## Crystals that contain ruthenium: transverse speed of sound, Young's modulus and volume per atom

This brief covers 14 crystals that contain ruthenium. For each, it gives transverse speed of sound, Young's modulus and volume per atom. The values come from PET-OMat-S calculations run in UPET.

```
crystal	structure	transverse speed of sound (km/s)	Young's modulus (GPa)	volume per atom (Å³)
Ru4BiP	P4mm	1.831	101	16.33
CuAg2Ru	P3m1	2.132	127	15.24
Ru2O3	R-3c	2.644	150	10.71
Co2RuSi6	I4/mmm	3.321	154	13.65
Hf2NiRu	P4/mmm	2.115	156	16.56
Cu3Ru	Cmmm	2.646	181	12.46
Al3NiPtRu	C2/m	2.785	185	13.43
CoCu2Ru	P3m1	2.797	198	12.30
Al4Ni3Ru	Im-3m	3.517	206	12.44
HfCoRuSi2	Cmme	3.008	214	14.50
RuWSi	P-62m	3.057	298	14.15
CoRu	P4/nmm	3.470	320	12.39
RuO2	Pa-3	4.314	361	9.67
Zr2Ru3N5	R-3m	4.116	380	10.52
```

Sorting by transverse speed of sound roughly reverses the order by volume per atom. The crystals with a higher transverse speed of sound mostly show a smaller volume per atom. Not every pair fits. For Co2RuSi6, the transverse speed of sound is 3.321 km/s, higher than the 2.644 km/s of Ru2O3. Its volume per atom of 13.65 Å³ is larger than the 10.71 Å³ of Ru2O3. No crystal here exceeds Hf2NiRu in volume per atom, at 16.56 Å³. None falls below RuO2, at 9.67 Å³.